Surface energy, minimum direct gap, mean nearest-neighbour distance and ionisation energy of films with (001) faces that contain nitrogen

The table lists 12 films with (001) faces that contain nitrogen together with their surface energy, minimum direct gap, mean nearest-neighbour distance and ionisation energy, as calculated with PBE in VASP.

```
crystal       crystal structure    film  surface energy (J/m²)  minimum direct gap (eV)  mean nearest-neighbour distance (Å)  ionisation energy (eV)
Si2GeN4(001)             P2_1/m  13.6 Å                    2.2                    1.581                                 1.73                    5.85
TaNO(001)                P2_1/c   7.7 Å                    1.5                    1.989                                 1.95                    6.85
Nb3N5(001)                 Cmcm  15.5 Å                    1.4                    0.999                                 1.97                    4.75
BaSiN2(001)                Cmce  11.5 Å                    1.3                    1.991                                 1.98                    3.14
Ta3N5(001)                 Cmcm  20.7 Å                    1.6                    1.415                                 1.98                    4.80
AlN(001)              rock salt  12.2 Å                    1.3                    3.334                                 2.03                    4.79
Sc2AlN3(001)               Immm   9.2 Å                    2.5                    0.942                                 2.06                    3.32
GaN(001)              rock salt   8.5 Å                    0.8                    1.590                                 2.11                    4.68
ScN(001)              rock salt   6.8 Å                    1.2                    0.165                                 2.20                    3.50
YSc4N5(001)                I4/m   9.2 Å                    1.1                    0.168                                 2.22                    3.38
YN(001)               rock salt   4.9 Å                    0.9                    0.645                                 2.27                    2.92
LuN(001)              rock salt  11.9 Å                    1.2                    0.250                                 2.31                    3.32
```

TaNO(001) comes out on top for ionisation energy with 6.85 eV, while YN(001) sits at the bottom with 2.92 eV. On the whole, the ionisation energy goes down as the mean nearest-neighbour distance goes up, although some crystals may not fit the trend. The trend does not hold for ScN(001) compared with BaSiN2(001). With 2.20 Å against 1.98 Å, ScN(001) has the larger mean nearest-neighbour distance, but its ionisation energy of 3.50 eV is higher than that of BaSiN2(001), which is 3.14 eV. For the 3 crystals that contain scandium, the ionisation energy comes to 3.40 eV on average, against 4.57 eV for the remaining ones.